### The outward shift of the neighbours, defect formation energy and maximum shift of a host atom of point defects in crystals that contain tungsten

What follows is a table of 18 point defects in crystals that contain tungsten together with their outward shift of the neighbours, defect formation energy and maximum shift of a host atom. The values are not measured but calculated, using MACE-MPA-0 as implemented in MACE.

```
crystal     crystal structure                                                                                    defect  mean outward shift of neighbours (Å)  defect formation energy (eV)  max. shift of a host atom (Å)
WTe2                        –                                                       Te vacancy, sheet, cell of 35 atoms                                −0.211                         1.539                            0.4
WTeSe                       –                                                       Se vacancy, sheet, cell of 35 atoms                                −0.155                         2.475                            0.3
W2As3                    C2/m                                                 W vacancy (6-fold site), cell of 29 atoms                                −0.086                         1.319                            0.1
Fe2WB3                   Amm2                                                 B vacancy (site 2 of 4), cell of 35 atoms                                −0.074                         0.846                            0.1
WMo3N4                  P-3m1                                        N vacancy (next to 3 Mo and 3 W), cell of 31 atoms                                −0.051                         1.411                            0.1
Al5W                   P6_322                                                Al vacancy (site 1 of 3), cell of 47 atoms                                −0.038                         1.339                            0.1
WMoSi4                 P2_1/m                                                               W vacancy, cell of 23 atoms                                −0.036                         2.914                            0.1
WAs2                     C2/m                                                               W vacancy, cell of 35 atoms                                −0.030                         0.971                            0.1
W2MoSi5Ge                  Cm                           Si vacancy (next to 3 Ge, 1 Mo, 2 Si and 4 W), cell of 26 atoms                                −0.023                         1.676                            0.2
ZrW2              cubic Laves                                                              Zr vacancy, cell of 23 atoms                                −0.008                         4.826                            0.0
WMoN2                    P3m1  Mo-on-W antisite (site 1 of 2), −2% biaxial strain in the (0001) plane, cell of 32 atoms                                −0.002                        −0.256                            0.0
Pt6WMo2                  C2/m                                                        W-on-Mo antisite, cell of 27 atoms                                −0.001                        −0.001                            0.0
Ti2Al12WMo             I4/mmm                           W-on-Al antisite (next to 8 Al, 2 Mo and 2 W), cell of 32 atoms                                 0.017                         1.582                            0.1
NbW2S6                      –                                    S-on-W antisite (site 1 of 2), sheet, cell of 27 atoms                                 0.033                         4.375                            0.1
TaWN2                   P-6m2                                                               W vacancy, cell of 35 atoms                                 0.051                         0.030                            0.1
Ti2W3CN4                 P3m1                                                Ti vacancy (site 1 of 2), cell of 39 atoms                                 0.060                         2.422                            0.2
TaWAs4                     Cm                                                        As-on-W antisite, cell of 36 atoms                                 0.085                         2.016                            0.2
WSiC2                  P6_3mc                                          Si-on-C antisite (3-fold site), cell of 32 atoms                                 0.224                         2.274                            0.4
```

The outward shifts of the neighbours range from −0.211 Å for the Te vacancy in WTe2 up to 0.224 Å for the Si-on-C antisite in WSiC2. In this table the defect formation energy does not follow the outward shift of the neighbours in any evident manner. Among the 3 crystals that contain silicon, the outward shift of the neighbours is 0.055 Å on average, while the remaining crystals give a mean of −0.027 Å. Throughout, the defects carry no charge, and their energies are referred to the pure elements as the source and sink of atoms.